Computed energy above the bulk, mean nearest-neighbour distance and layer spacing of sheets that contain selenium

We compute the energy above the bulk, mean nearest-neighbour distance and layer spacing of 8 sheets that contain selenium with rVV10, using the unnamed plane-wave code, and collect the results in the table.

<table>
<tr><th>crystal</th><th>form</th><th>energy above the bulk (J/m²)</th><th>mean nearest-neighbour distance (Å)</th><th>layer spacing (Å)</th></tr>
<tr><td>Mo2SeS3</td><td>4 layers</td><td>0.505</td><td>2.4547</td><td>6.32</td></tr>
<tr><td>HfTiSe2S2</td><td>2 layers</td><td>0.414</td><td>2.5228</td><td>6.00</td></tr>
<tr><td>GeSb2Te3Se</td><td>2 layers</td><td>0.591</td><td>2.9707</td><td>13.91</td></tr>
<tr><td>SnBiSbSe4</td><td>2 layers</td><td>0.415</td><td>2.9421</td><td>13.20</td></tr>
<tr><td>PtSe2</td><td>2 layers</td><td>0.544</td><td>2.5614</td><td>5.31</td></tr>
<tr><td>ScSbTe2Se</td><td>2 layers</td><td>0.464</td><td>2.8926</td><td>10.04</td></tr>
<tr><td>ReMoSeS3</td><td>2 layers</td><td>0.514</td><td>2.4384</td><td>6.32</td></tr>
<tr><td>Hf3TaSe6S2</td><td>2 layers</td><td>0.440</td><td>2.6159</td><td>6.17</td></tr>
</table>

GeSb2Te3Se shows the highest energy above the bulk in the table (0.591 J/m²), while HfTiSe2S2 shows the lowest (0.414 J/m²). The layer spacing does not follow the energy above the bulk in any clear way here. The energy above the bulk barely separates HfTiSe2S2 (0.414 J/m²) from SnBiSbSe4 (0.415 J/m²), yet their layer spacing differs clearly, at 6.00 Å and 13.20 Å.